For 6 crystals of space group P4/mmm, we calculated the shear modulus and degree of spin polarisation near the Fermi level with PBE, running VASP 6.6.1. Here is what came out.

| crystal | shear modulus (GPa) | degree of spin polarisation (%) |
|---|---|---|
| HfVCN | 174.01 | 11 |
| Cr2CN | 131.26 | 36 |
| AlCo2Ir | 89.86 | 2 |
| ZnFeCo2 | 71.24 | 45 |
| InFe2Co | 55.24 | 65 |
| FeAg | 44.04 | 71 |

As a rough rule here, the higher the shear modulus, the lower the degree of spin polarisation near the Fermi level. A case that breaks the pattern is HfVCN next to AlCo2Ir. Its shear modulus is higher, 174.01 GPa compared with 89.86 GPa, and still its degree of spin polarisation near the Fermi level is higher, 11 % compared with 2 %. If we take only the 3 crystals that contain iron, their mean shear modulus is 56.84 GPa, while the rest of the table averages 131.71 GPa. The shear modulus ranges from 44.04 GPa for FeAg up to 174.01 GPa for HfVCN.